## A table of bulk modulus, mean nearest-neighbour distance and Young's modulus for crystals of three elements

For 13 crystals of three elements, the bulk modulus, mean nearest-neighbour distance and Young's modulus were calculated with PBEsol, using the unnamed plane-wave code. The results are gathered in the table below.

\begin{tabular}{lrrrr}
\hline
crystal & structure & bulk modulus (GPa) & mean nearest-neighbour distance (Å) & Young's modulus (GPa) \\
\hline
Ge2N2O & Cmc2\_1 & 78 & 1.7915 & 143.1 \\
Ga7BN8 & Pm & 204 & 1.8255 & 300.8 \\
CrMo3N4 & P-6m2 & 378 & 2.0961 & 566.7 \\
Hf5NbC3 & P31m & 150 & 2.2268 & 141.1 \\
Al6AsP5 & P3m1 & 84 & 2.3736 & 113.9 \\
Ru2TeSe3 & P2\_1 & 150 & 2.4895 & 233.9 \\
TiZnNi2 & Heusler & 180 & 2.5066 & 152.2 \\
CuAgPt & half-Heusler & 147 & 2.5082 & 80.3 \\
CuPdSn & I4/mmm & 133 & 2.6368 & 104.2 \\
ScAuGe & half-Heusler & 109 & 2.6827 & 118.2 \\
MgNi2Te3 & P6\_322 & 82 & 2.6873 & 63.8 \\
Cs5RbF6 & P-3m1 & 26 & 2.9402 & 29.3 \\
CaSn3Se4 & Pm-3m & 55 & 2.9692 & 75.3 \\
\hline
\end{tabular}

There is a tendency in the table for the mean nearest-neighbour distance to be smaller where the Young's modulus is higher. An exception is CrMo3N4. Its Young's modulus (566.7 GPa) is higher than that of Ge2N2O (143.1 GPa), while its mean nearest-neighbour distance (2.0961 Å) is larger than that of Ge2N2O (1.7915 Å).